### Calculated formation energy and maximum zone-centre phonon frequency without LO shift of crystals of three elements

For 10 crystals of three elements, the formation energy and maximum zone-centre phonon frequency without LO shift were calculated with WC, using Quantum ESPRESSO 7.5, and are given below.

```
crystal          structure  formation energy (eV/atom)  max. phonon at Γ, no LO shift (cm⁻¹)
KGaIn2               F-43m                        0.02                                   169
KGaHg2               F-43m                       -0.02                                   161
Al2SbAs             P4/mmm                       -0.05                                   268
Hg3PbTe4             P-43m                       -0.07                                   121
CsK2P              Heusler                       -0.20                                   123
ZrFe2Sn            Heusler                       -0.27                                   242
TaFeSb        half-Heusler                       -0.33                                   277
CaMg2Bi2             P-3m1                       -0.59                                   234
YScN2               P4/mmm                       -1.91                                   527
TiGeO3    cubic perovskite                       -2.07                                   578
```

In most cases, a higher formation energy went with a lower maximum zone-centre phonon frequency without LO shift. KGaIn2 and Hg3PbTe4 went against this. With a formation energy of 0.02 eV/atom, KGaIn2 exceeded Hg3PbTe4, at -0.07 eV/atom, yet the maximum zone-centre phonon frequency without LO shift of KGaIn2 was 169 cm⁻¹ and thus higher than the 121 cm⁻¹ of Hg3PbTe4. The highest maximum zone-centre phonon frequency without LO shift in the table, 578 cm⁻¹, was found for TiGeO3. The lowest, 121 cm⁻¹, was found for Hg3PbTe4. A mean maximum zone-centre phonon frequency without LO shift of 151 cm⁻¹ was found for the 3 crystals that contain potassium, compared with 321 cm⁻¹ for the remaining ones.